The values in the following table are the Young's modulus, density and elastic constant C12 of 12 crystals of two elements. I obtained them from SevenNet-l3i5 calculations carried out in SevenNet.

```
crystal,structure,Young's modulus (GPa),density (g/cm³),C12 (GPa)
SiO2,P4_12_12,65.7,2.2,2.9
SrMg,CsCl type,26.0,2.5,18.9
TiO2,fluorite,177.8,4.7,112.3
Ge3Sn,P-4m2,50.4,5.3,42.4
YAs,rock salt,101.8,5.5,33.1
LiPd,WC type,71.5,6.6,81.8
Co7Cu,P4/mmm,176.5,9.0,136.1
GdBi,rock salt,51.9,9.2,14.5
Co12W,Im-3,87.8,9.9,160.6
LuN,rock salt,307.5,11.7,95.0
Mn3Pt,Cu3Au type,224.5,12.1,233.4
OsSi,P2_13,162.7,13.1,124.5
```

The highest elastic constant C12 in the table belongs to Mn3Pt (233.4 GPa), the lowest to SiO2 (2.9 GPa). Where one crystal has a higher Young's modulus than another, its elastic constant C12 is usually higher too. Compare LuN and Co12W. Although the Young's modulus of LuN (307.5 GPa) is higher than that of Co12W (87.8 GPa), the elastic constant C12 of LuN (95.0 GPa) is lower than that of Co12W (160.6 GPa).